This table holds volume per atom, lattice parameter c and lattice parameter b of 10 crystals of space group C222 that contain silver. None of it is measured. I calculated everything with PBEsol in VASP.

```
crystal    volume per atom (Å³)   c (Å)    b (Å)
AgAuBi8                  29.042  6.7378  13.0365
Ga8AgAu                  18.175  5.4010  11.7761
NiAgSn8                  23.575  6.4305  11.4429
Al8Cu3Ag                 15.184  8.6384   8.5571
AgAuPb8                  28.189  6.7867  12.0668
Mg3Ag5                   17.306  5.6871   8.6176
AgSn8Sb                  26.668  6.6464  12.3569
CoAgSn8                  23.291  6.3916  11.3498
Mg3Cu2Ag3                15.944  5.5215   8.4927
TiAl8Ag3                 17.518  8.5806   9.1664
```

Of all entries, Al8Cu3Ag has the largest lattice parameter c (8.6384 Å) and Ga8AgAu the smallest (5.4010 Å). The volume per atom does not track the lattice parameter c here, as far as I can see.